**Calculation of volume per atom, effective electron mass and density for crystals of four elements**

The table lists the volume per atom, effective electron mass and density of 16 crystals of four elements, as calculated at the PBEsol level with VASP. The column for the mean atomic mass is given by the formula and does not depend on the calculations.

```
crystal      structure  volume per atom (Å³)  mean atomic mass (u)  electron mass (mₑ)  density (g/cm³)
Ba2LaAg5Se6       C2/m                 25.29                101.91               0.538              6.7
AlGaTeS2          Imm2                 24.98                 57.69               0.344              3.8
AlGaInAs3         Pmm2                 24.52                 72.72               0.037              4.9
Ga4As2PN           I-4                 18.59                 59.21               0.057              5.3
RbK2TaO8           I-4                 15.47                 39.38               1.471              4.2
Ti4Ni3PtGe4      P-43m                 15.29                 71.10               0.770              7.7
Y2AlGaN4            Cm                 14.34                 41.32               0.199              4.8
Rb3Ta3B2O12      P-62m                 13.38                 50.64               0.530              6.3
Al2Ga2CO4           Cc                 13.01                 29.94               0.345              3.8
La2LuAlO6       P4/mmm                 12.83                 57.58               0.603              7.5
HfTiSn2O8         C2/m                 11.79                 49.31               0.510              6.9
Sc3Al2GaN6        Amm2                 11.74                 28.55               0.616              4.0
CaTi2SnO6        Fm-3m                 11.63                 35.05               0.577              5.0
Ti2GeSnO8         Pmmm                 10.62                 34.59               0.515              5.4
YAlGa2N4           R3m                 10.35                 38.92               0.334              6.2
LaCo3B4O12         R32                  9.17                 27.55               1.721              5.0
```

The largest volume per atom in the table is found for Ba2LaAg5Se6 (25.29 Å³), and the smallest for LaCo3B4O12 (9.17 Å³). The volume per atom and the mean atomic mass are found to rise together in most cases.

Not every pair fits. For RbK2TaO8 the volume per atom is 15.47 Å³ and the mean atomic mass is 39.38 u. For La2LuAlO6 they are 12.83 Å³ and 57.58 u. The mean atomic mass of RbK2TaO8 is lower, although its volume per atom is larger. A pair with closely matching volumes per atom is formed by Ba2LaAg5Se6 (25.29 Å³) and AlGaTeS2 (24.98 Å³). Their mean atomic masses are nevertheless clearly apart, at 101.91 u and 57.69 u. Averaged over the 8 crystals that contain oxygen, the volume per atom is 12.24 Å³. For the remaining crystals, the average is 18.14 Å³.

Calculations of this kind do not establish that every crystal listed can be made. Some of them exist only on paper.